## Crystals of three elements, maximum zone-centre phonon frequency without LO shift, density and formation energy

Table of maximum zone-centre phonon frequency without LO shift, density and formation energy for 8 crystals of three elements. The calculations were done in GPAW 26.7.0 with PBEsol.

```json
[
  {"crystal": "LaAlH6", "structure": "R-3m", "max. phonon at Γ, no LO shift (cm⁻¹)": 1628.7, "density (g/cm³)": 3.83, "formation energy (eV/atom)": -0.38},
  {"crystal": "WSiC2", "structure": "R3m", "max. phonon at Γ, no LO shift (cm⁻¹)": 788.3, "density (g/cm³)": 8.49, "formation energy (eV/atom)": 0.31},
  {"crystal": "InFe3C", "structure": "Pm-3m", "max. phonon at Γ, no LO shift (cm⁻¹)": 607.6, "density (g/cm³)": 8.73, "formation energy (eV/atom)": 0.00},
  {"crystal": "BaPd2P2", "structure": "I4/mmm", "max. phonon at Γ, no LO shift (cm⁻¹)": 281.4, "density (g/cm³)": 7.41, "formation energy (eV/atom)": -0.80},
  {"crystal": "Na2SnPb", "structure": "P6_3/mmc", "max. phonon at Γ, no LO shift (cm⁻¹)": 174.1, "density (g/cm³)": 5.13, "formation energy (eV/atom)": -0.13},
  {"crystal": "RbK3Se2", "structure": "P6/mmm", "max. phonon at Γ, no LO shift (cm⁻¹)": 167.1, "density (g/cm³)": 2.52, "formation energy (eV/atom)": -0.82},
  {"crystal": "AlTlBi2", "structure": "P4/mmm", "max. phonon at Γ, no LO shift (cm⁻¹)": 101.8, "density (g/cm³)": 9.79, "formation energy (eV/atom)": 0.17},
  {"crystal": "In2IBr", "structure": "Amm2", "max. phonon at Γ, no LO shift (cm⁻¹)": 97.3, "density (g/cm³)": 5.60, "formation energy (eV/atom)": -0.65}
]
```

The formation energy of WSiC2 is highest in the table at 0.31 eV/atom, while that of RbK3Se2 is lowest at −0.82 eV/atom. On the whole, crystals with a higher formation energy also have a higher density, though not every pair follows this. Not every pair follows it. For LaAlH6 the formation energy is −0.38 eV/atom and for BaPd2P2 it is −0.80 eV/atom, but the density of LaAlH6 (3.83 g/cm³) is lower than that of BaPd2P2 (7.41 g/cm³).